## The bulk modulus and electron–phonon coupling constant of crystals that contain nickel

The following table contains the bulk modulus and electron–phonon coupling constant of 10 crystals that contain nickel. These values were obtained by calculation with r2SCAN, run in the unnamed plane-wave code.

<table>
<tr><th>crystal</th><th>structure</th><th>bulk modulus (GPa)</th><th>electron–phonon coupling λ</th></tr>
<tr><td>Al2NiCu</td><td>P4/mmm</td><td>156.1</td><td>0.227</td></tr>
<tr><td>NiMo3</td><td>Cu3Au type</td><td>255.0</td><td>0.599</td></tr>
<tr><td>LuNi2</td><td>cubic Laves</td><td>143.4</td><td>0.206</td></tr>
<tr><td>AlNiRh</td><td>P3m1</td><td>195.6</td><td>0.220</td></tr>
<tr><td>TaAlCoNi</td><td>P4mm</td><td>209.6</td><td>0.339</td></tr>
<tr><td>Al2NiRu</td><td>P4/mmm</td><td>193.7</td><td>0.198</td></tr>
<tr><td>Ta2Ni</td><td>I4/mcm</td><td>231.3</td><td>0.552</td></tr>
<tr><td>NiSb</td><td>NiAs type</td><td>124.3</td><td>0.278</td></tr>
<tr><td>Al3NiPtIr</td><td>P4mm</td><td>208.7</td><td>0.428</td></tr>
<tr><td>NiPtSi2</td><td>Pmn2_1</td><td>182.7</td><td>0.310</td></tr>
</table>

- The highest bulk modulus in the table was that of NiMo3 (255.0 GPa), and the lowest was that of NiSb (124.3 GPa).
- The bulk modulus and the electron–phonon coupling constant generally rose together: a higher bulk modulus mostly went with a larger electron–phonon coupling constant.
- Compared with NiSb, Al2NiRu had a higher bulk modulus, 193.7 GPa against 124.3 GPa, and yet a smaller electron–phonon coupling constant, 0.198 against 0.278, contrary to the tendency.